**Results: formation energy and minimum direct gap of crystals of space group Cm that contain oxygen**

For 9 crystals of space group Cm that contain oxygen, the formation energy and minimum direct gap were computed with r2SCAN using VASP, and the results are collected in the following table. No calculation is involved in the mean atomic mass, which is determined by the formula.

```json
[
  {"crystal": "Mg3Al2SnO8", "formation energy (eV/atom)": -2.8832, "minimum direct gap (eV)": 3.7, "mean atomic mass (u)": 26.7},
  {"crystal": "HfAl4Si2GeO14", "formation energy (eV/atom)": -3.0738, "minimum direct gap (eV)": 4.7, "mean atomic mass (u)": 29.1},
  {"crystal": "ScAl2InO6", "formation energy (eV/atom)": -2.9776, "minimum direct gap (eV)": 3.4, "mean atomic mass (u)": 31.0},
  {"crystal": "Zn6Al3GaO12", "formation energy (eV/atom)": -2.2117, "minimum direct gap (eV)": 2.1, "mean atomic mass (u)": 33.4},
  {"crystal": "Zn3Al2SnO8", "formation energy (eV/atom)": -2.2891, "minimum direct gap (eV)": 2.4, "mean atomic mass (u)": 35.5},
  {"crystal": "Y2SiSnO7", "formation energy (eV/atom)": -3.1099, "minimum direct gap (eV)": 4.6, "mean atomic mass (u)": 39.7},
  {"crystal": "ScIn3O6", "formation energy (eV/atom)": -2.2891, "minimum direct gap (eV)": 2.6, "mean atomic mass (u)": 48.5},
  {"crystal": "AlGaIn2S5O", "formation energy (eV/atom)": -0.9967, "minimum direct gap (eV)": 1.2, "mean atomic mass (u)": 50.3},
  {"crystal": "BaSrSb2O6", "formation energy (eV/atom)": -2.2541, "minimum direct gap (eV)": 2.0, "mean atomic mass (u)": 56.4}
]
```

The minimum direct gaps range from 1.2 eV for AlGaIn2S5O to 4.7 eV for HfAl4Si2GeO14. When the crystals are compared in pairs, the one with the larger minimum direct gap usually has the lower formation energy. A counterexample is Mg3Al2SnO8, whose minimum direct gap (3.7 eV) is larger than that of ScAl2InO6 (3.4 eV) but whose formation energy (-2.8832 eV/atom) is higher than the value for ScAl2InO6 (-2.9776 eV/atom).